## Formation energy, minimum direct gap and density for crystals that contain gallium

Calculated values of formation energy, minimum direct gap and density are reported here for 9 crystals that contain gallium. They were obtained with the unnamed plane-wave code at the PBEsol level. We note that the mean atomic mass follows from the composition and was not computed.

```
crystal,structure,mean atomic mass (u),formation energy (eV/atom),minimum direct gap (eV),density (g/cm³)
GaAgO2,P3m1,52.40,-1.224,1.3,7.579
GaCuTe2,I-42d,97.12,-0.236,0.3,6.027
Al2Ga3InN6,P3m1,38.50,-0.727,1.1,5.458
GaInF6,R-3,37.32,-2.569,4.5,4.656
GaInP2,Ima2,61.62,-0.281,0.8,4.511
AlGaIn4P6,Cm,61.82,-0.286,1.0,4.355
Sc2AlGaO6,Cm,28.26,-2.968,2.9,4.306
Al4GaSbAs4,R3m,59.91,-0.346,0.6,4.155
AlGaAsP,Cm,50.65,-0.430,1.5,3.915
```

There is a general tendency for the formation energy to decrease as the minimum direct gap increases. The trend does not hold for GaInF6 and Sc2AlGaO6. The minimum direct gap is larger for GaInF6 (4.5 eV) than for Sc2AlGaO6 (2.9 eV), but the formation energy of GaInF6, -2.569 eV/atom, is higher than the -2.968 eV/atom of Sc2AlGaO6. Across the table, the minimum direct gap is largest for GaInF6 (4.5 eV) and smallest for GaCuTe2 (0.3 eV).